Calculated effective electron mass and band gap, crystals of three elements

We calculate effective electron mass and band gap for 12 crystals of three elements with r2SCAN, running the unnamed code, and list the results below. Unlike the other columns, the mean atomic mass is read off the formula rather than computed.

| crystal | structure | electron mass (mₑ) | mean atomic mass (u) | band gap (eV) |
|---|---|---|---|---|
| La2Ti2O7 | Cmc2_1 | 1.559 | 44 | 3.281 |
| Rb3As5O9 | P31m | 0.634 | 46 | 3.574 |
| HfZnF6 | R-3 | 0.573 | 45 | 6.891 |
| GeSn3O8 | P312 | 0.470 | 46 | 2.850 |
| Rb2PbO3 | Cmcm | 0.469 | 71 | 1.843 |
| HfPbN2 | Ima2 | 0.447 | 103 | 2.516 |
| BeGeN2 | I-42d | 0.373 | 27 | 3.793 |
| Na3S2O | P3 | 0.342 | 25 | 1.554 |
| Si2SnC3 | Cmc2_1 | 0.339 | 35 | 2.832 |
| CdSn5S6 | C2/m | 0.205 | 75 | 0.363 |
| Zn3PbTe4 | P6_3mc | 0.176 | 114 | 0.676 |
| Ag2HCl | R-3m | 0.155 | 63 | 0.707 |

The table shows the effective electron mass mostly following the band gap: larger band gap, larger effective electron mass. BeGeN2 and GeSn3O8 do not fit the tendency. With the larger band gap (3.793 eV against 2.850 eV), BeGeN2 still has the smaller effective electron mass (0.373 mₑ against 0.470 mₑ). The comparison of HfZnF6 with La2Ti2O7 yields a further exception. Here HfZnF6 shows the larger band gap, 6.891 eV against 3.281 eV for La2Ti2O7, and still its effective electron mass is smaller, namely 0.573 mₑ rather than 1.559 mₑ.